I used CP2K 2026.2 with LDA to calculate the density, band gap and volume per atom of 9 crystals that contain cadmium, and the table lists the results. The column of mean atomic masses is derived from the formulas alone.

```
crystal	density (g/cm³)	band gap (eV)	volume per atom (Å³)	mean atomic mass (u)
MgCdC2O6 (R-3)	4.240	3.77	10.05	25.7
CdTe (NiAs type)	7.381	0.00	27.00	120.0
Zn2Cd2TeS3 (P3m1)	5.129	0.00	23.45	72.4
Cd3HgTe4 (P-43m)	6.468	0.29	33.64	131.0
Cd3SeS2 (P3m1)	5.232	0.53	25.41	80.1
Cd4PbTe4Se (R3m)	6.068	0.52	34.10	124.6
Mg2Cd3O5 (Imm2)	5.522	0.40	14.01	46.6
GaCdCu (Pmmm)	7.869	0.00	17.28	81.9
CdHgTeSe (P4/mmm)	8.813	0.00	24.47	129.9
```

As a tendency, the band gap and the density run in opposite directions: the crystals whose band gap is larger mostly have a density that is lower. Compared with Zn2Cd2TeS3, Cd4PbTe4Se has a larger band gap, 0.52 eV against 0.00 eV. Its density, however, is higher: 6.068 g/cm³ for Cd4PbTe4Se and 5.129 g/cm³ for Zn2Cd2TeS3. LDA usually gives band gaps that are smaller than measured.